Computed change in volume per atom and substitution energy of point defects in crystals that contain gallium

Below are 6 point defects in crystals that contain gallium with their change in volume per atom and substitution energy. The values were calculated with optPBE-vdW, using VASP.

```json
[
  {"crystal": "Mg2GaCuSe4", "crystal structure": "I-42m", "defect": "I-doped, cell of 40 atoms", "change in volume (%)": 2.53, "substitution energy (eV)": 1.1},
  {"crystal": "Ga3CuAs2Te2", "crystal structure": "P-4m2", "defect": "Bi-doped, cell of 32 atoms", "change in volume (%)": 2.15, "substitution energy (eV)": 0.9},
  {"crystal": "MgGa3Ni4", "crystal structure": "R-3m", "defect": "In-doped, cell of 32 atoms", "change in volume (%)": 1.70, "substitution energy (eV)": 0.8},
  {"crystal": "InGaZnO4", "crystal structure": "R3m", "defect": "Nb-doped, cell of 28 atoms", "change in volume (%)": 0.76, "substitution energy (eV)": -1.0},
  {"crystal": "Ba5Ga5Sn", "crystal structure": "P-6m2", "defect": "Pb-doped, cell of 44 atoms", "change in volume (%)": 0.20, "substitution energy (eV)": 0.2},
  {"crystal": "La2GaIn", "crystal structure": "P4/mmm", "defect": "Zn-doped, cell of 32 atoms", "change in volume (%)": 0.03, "substitution energy (eV)": 0.4}
]
```

As a tendency, a larger change in volume per atom goes with a higher substitution energy. An exception is Nb-doped InGaZnO4: its change in volume per atom is larger than that of Zn-doped La2GaIn (0.76 % against 0.03 %), yet its substitution energy is lower (-1.0 eV against 0.4 eV). The substitution energy ranges from -1.0 eV for Nb-doped InGaZnO4 to 1.1 eV for I-doped Mg2GaCuSe4. The defects are neutral, and their energies are for atoms exchanged with the pure elements.